### Lattice parameter a and Fermi velocity of crystals of the Cu3Au type that contain aluminium

Calculations with WC in Quantum ESPRESSO supply the lattice parameter a and Fermi velocity of 7 crystals of the Cu3Au type that contain aluminium, which the following table sets side by side. We take the mean atomic mass straight from each formula rather than from the calculations.

```
crystal	a (Å)	mean atomic mass (u)	mean Fermi velocity (×10⁵ m/s)
AlPd3	3.86	87	3.5
AlNi3	3.52	51	2.4
AlFe3	3.61	49	2.9
Al3Ag	4.04	47	13.4
ZrAl3	4.07	43	7.5
Al3Cu	3.89	36	12.9
ScAl3	4.07	31	7.5
```

Where the lattice parameter a is larger, the mean atomic mass tends to be lower. With a lattice parameter a of 3.86 Å, AlPd3 outranks AlNi3 at 3.52 Å. Its mean atomic mass, however, comes out higher: 87 u for AlPd3 against 51 u for AlNi3.